# Table of Grüneisen parameter, linear thermal expansion coefficient at 300 K and lattice parameter a: crystals of space group R3 that contain oxygen

Using VASP 6.6.1, the Grüneisen parameter, linear thermal expansion coefficient at 300 K and lattice parameter a of 9 crystals of space group R3 that contain oxygen were calculated with PBEsol. The results are set out in the table below.

```
crystal	Grüneisen parameter at 300 K	linear thermal expansion at 300 K (×10⁻⁶/K)	a (Å)
Al3GaO6	1.34	5.95	4.83
AlGa3O6	1.39	6.63	4.95
Mg2SiGeO6	1.30	7.03	4.86
Mg2TiSiO6	1.33	7.36	4.92
TiCd2SnO6	1.30	7.84	5.38
Mg2TiSnO6	1.29	7.89	5.17
MgZnGe2O6	1.36	7.94	4.97
Li2TaNbO6	1.39	11.37	5.14
NaLiNb2O6	1.68	20.27	5.27
```

No crystal in the table exceeds NaLiNb2O6 in linear thermal expansion coefficient at 300 K, which reaches 20.27 ×10⁻⁶/K there, and none falls below Al3GaO6, at 5.95 ×10⁻⁶/K. There is a tendency for lattice parameter a and linear thermal expansion coefficient at 300 K to go together: a larger lattice parameter a generally comes with a larger linear thermal expansion coefficient at 300 K. An exception is TiCd2SnO6: its lattice parameter a is larger than that of Li2TaNbO6 (5.38 Å against 5.14 Å), yet its linear thermal expansion coefficient at 300 K is smaller (7.84 ×10⁻⁶/K against 11.37 ×10⁻⁶/K).

It should be borne in mind that such calculations say nothing about whether each of these crystals can be prepared. Some are known only on paper.